The mean nearest-neighbour distance, density and band gap given here for 6 crystals of space group P3_221 were calculated, with rev-vdW-DF2 as the method and VASP as the code. Keep in mind that the mean atomic mass comes from the formula alone, not from the calculations.

```
crystal  mean atomic mass (u)  mean nearest-neighbour distance (Å)  density (g/cm³)  band gap (eV)
O                          16                               1.4472              2.2           3.46
S                          32                               2.0816              2.3           1.81
HgS                       116                               2.4208              8.0           1.15
HgSe                      140                               2.5724              8.8           0.59
HgTe                      164                               2.7643              8.7           0.42
CuO                        40                               1.9737              7.0           0.00
```

As a rule, the mean nearest-neighbour distance tends to be larger where the mean atomic mass is higher. Against the tendency, the mean nearest-neighbour distance of CuO is smaller than that of S (1.9737 Å against 2.0816 Å), even though CuO has the higher mean atomic mass (40 u against 32 u). For HgS 2.4208 Å, HgSe 2.5724 Å, HgTe 2.7643 Å, where one element moves down a group, the mean nearest-neighbour distance rises at every step. At the top of the range in mean nearest-neighbour distance sits HgTe with 2.7643 Å, and at the bottom O with 1.4472 Å.